Listed below are the maximum zone-centre phonon frequency without LO shift, bulk modulus, Young's modulus and volume per atom of 12 crystals of space group Cmmm, as calculated using EAM and the LAMMPS code.

\begin{tabular}{lrrrr}
\hline
crystal & max. phonon at Γ, no LO shift (cm⁻¹) & bulk modulus (GPa) & Young's modulus (GPa) & volume per atom (Å³) \\
\hline
Al7Pt & 307.1 & 86 & 106.11 & 15.80 \\
NiCu7 & 286.0 & 136 & 143.82 & 11.72 \\
Al5Cu & 407.1 & 148 & 151.02 & 14.37 \\
CoNi2Cu & 315.1 & 168 & 197.32 & 11.17 \\
Fe2Ni9Pt & 312.0 & 179 & 191.45 & 11.11 \\
Ni9PdPt2 & 289.2 & 199 & 186.06 & 11.62 \\
Co2PdPt & 269.9 & 223 & 181.15 & 12.95 \\
Fe7PdPt8 & 239.6 & 225 & 170.00 & 13.09 \\
Fe2Co3Pt & 318.8 & 226 & 209.40 & 11.43 \\
TiMo7 & 290.9 & 234 & 279.35 & 15.83 \\
TaW & 198.5 & 248 & 274.99 & 16.77 \\
TaW3 & 222.3 & 277 & 333.16 & 16.29 \\
\hline
\end{tabular}

Crystals with a higher bulk modulus tend to have a higher Young's modulus as well. Not all crystals follow this pattern. The bulk modulus is higher for Fe7PdPt8 (225 GPa) than for CoNi2Cu (168 GPa), whereas the Young's modulus of Fe7PdPt8 (170.00 GPa) is lower than that of CoNi2Cu (197.32 GPa). The bulk modulus ranges from 86 GPa for Al7Pt to 277 GPa for TaW3.